For 10 films that contain potassium, the table gives the surface energy, band gap and ionisation energy as calculated with PBEsol in Quantum ESPRESSO.

```
crystal          crystal structure    film  surface energy (J/m²)  band gap (eV)  ionisation energy (eV)
KLaC2O6(010)                    Cm  10.4 Å                    0.3            4.2                   6.207
KHF2(100)                   I4/mcm  11.2 Å                    0.2            6.9                   8.312
K2Be2AsP(11-20)              P-6m2   5.7 Å                    0.7            1.4                   3.965
KHS(010)                    P2_1/m   4.9 Å                    0.2            3.2                   5.024
RbK5Cl6(010)                  C2/m  13.4 Å                    0.3            4.4                   5.848
KCSN(010)                     Pbcm   6.6 Å                    0.2            4.3                   6.170
K4TeSe(11-20)                 R-3m  11.1 Å                    0.2            1.8                   3.763
KAgO2(010)                  P2_1/c   7.4 Å                    0.7            0.3                   4.067
KCl(001)                 rock salt  18.7 Å                    0.1            5.0                   6.250
K4NaCl5(010)                  Immm   9.2 Å                    0.1            4.9                   6.251
```

The ionisation energy ranges from 3.763 eV for K4TeSe(11-20) to 8.312 eV for KHF2(100). In most cases, a crystal with a larger band gap also has a higher ionisation energy. Against this tendency, RbK5Cl6(010) has a larger band gap than KLaC2O6(010) (4.4 eV against 4.2 eV) and still a lower ionisation energy (5.848 eV against 6.207 eV).